Calculated maximum zone-centre phonon frequency without LO shift and mean nearest-neighbour distance of crystals that contain gallium

The following table gathers calculated values of the maximum zone-centre phonon frequency without LO shift and mean nearest-neighbour distance for 15 crystals that contain gallium. All of them come from MACE-MPA-0+D3(BJ) calculations carried out in MACE.

```
crystal     structure  max. phonon at Γ, no LO shift (cm⁻¹)  mean nearest-neighbour distance (Å)
Ga3SbAs2         Imm2                                 255.5                               2.4871
GaInSe2         P-3m1                                 260.0                               2.5729
Ga4Se3S          P3m1                                 314.0                               2.4285
Ga3In5S8         P3m1                                 316.9                               2.4714
GaInS3         Cmc2_1                                 370.2                               2.3388
AlGaS3         Pmn2_1                                 544.7                               2.2271
YScGaN3          Imm2                                 567.7                               2.1914
YGaN2        I4_1/amd                                 576.6                               2.0614
LuGaO3            R32                                 626.6                               2.0540
Ga2BiN3          P3m1                                 665.5                               2.0495
TaGaPb2N4        P4mm                                 669.2                               2.0903
Sc2AlGaO6          R3                                 671.3                               1.9478
Zn2AlGa3O8       R-3m                                 679.0                               1.9601
Al3GaIn2N6       P31m                                 727.6                               1.9352
GaB3P2N2         Pmm2                                1255.2                               1.5980
```

On the whole, the mean nearest-neighbour distance is smaller in crystals whose maximum zone-centre phonon frequency without LO shift is higher, although not in every case. One exception is TaGaPb2N4: its maximum zone-centre phonon frequency without LO shift of 669.2 cm⁻¹ is higher than that of LuGaO3 (626.6 cm⁻¹), but its mean nearest-neighbour distance, 2.0903 Å, is larger than the 2.0540 Å of LuGaO3. The mean nearest-neighbour distance spans a range from 1.5980 Å for GaB3P2N2 to 2.5729 Å for GaInSe2.